## Net spin moments per atom for crystals that contain nickel

For 16 crystals that contain nickel we calculated the net spin moments per atom with r2SCAN in VASP. The values are set out in the following table. Structural relaxation was carried out separately, with PBE, prior to these calculations. The mean atomic mass is not a calculated result: it follows directly from the chemical formula.

```
crystal            mean atomic mass (u)  net moment per atom (μB)
Ni2Pt (CdI2 type)                 104.2                      0.60
Ni2Ir (I4/mcm)                    103.2                      0.64
NiAg2Pd (Pmmm)                     95.2                      0.20
LaNi4Pt (Cmmm)                     94.8                      0.30
FeNi2Ir (Pmm2)                     91.4                      1.29
Co2Ni4Pt (R-3m)                    78.2                      0.98
Ni2Rh (CdI2 type)                  73.4                      0.78
Mn3Ni3Sn2 (Pm)                     72.3                      0.60
VNi2Sn (Heusler)                   71.8                      0.55
NiCu (P4/nmm)                      61.1                      0.30
Fe2Co2Ni (C2/m)                    57.6                      1.99
Fe2CoNi (P-6m2)                    57.3                      1.98
TaNiO4 (Cmmm)                      50.6                      0.19
FeNiN (P4/mmm)                     42.8                      0.96
MnNiCl4 (Cmmm)                     42.6                      0.50
FeNi2SbO6 (R3)                     39.1                      0.50
```

The net spin moment per atom ranges from 0.19 μB for TaNiO4 to 1.99 μB for Fe2Co2Ni. Comparing net spin moment per atom with mean atomic mass across the table shows no obvious pattern.